A survey of band gaps in crystals of space group R3m

Calculations with WC in GPAW 26.7.0 supplied the band gaps for the 11 crystals of space group R3m listed here. Before these calculations, the structures were relaxed with a different method, PBEsol. Mean atomic masses follow from the chemical formulas and are therefore not computed quantities.

\begin{tabular}{lrr}
\hline
crystal & mean atomic mass (u) & band gap (eV) \\
\hline
Li3AgPCl & 33 & 1.999 \\
AlBN2 & 16 & 3.050 \\
CaZrO2F2 & 34 & 4.134 \\
In2BiSb & 140 & 0.000 \\
LaScCO & 53 & 0.000 \\
Cd3Cu2P10 & 52 & 0.844 \\
CoO & 37 & 0.000 \\
InSbSe3 & 95 & 0.000 \\
Ga2AsP & 61 & 0.969 \\
GaAlN2 & 31 & 2.749 \\
Al3AsSe3 & 56 & 0.000 \\
\hline
\end{tabular}

A higher mean atomic mass usually goes along with a smaller band gap, although the pattern is not strict. The tendency does not hold everywhere. For Ga2AsP, the mean atomic mass is 61 u, above the 37 u of CoO, but the band gap of Ga2AsP, 0.969 eV, is larger than that of CoO, 0.000 eV.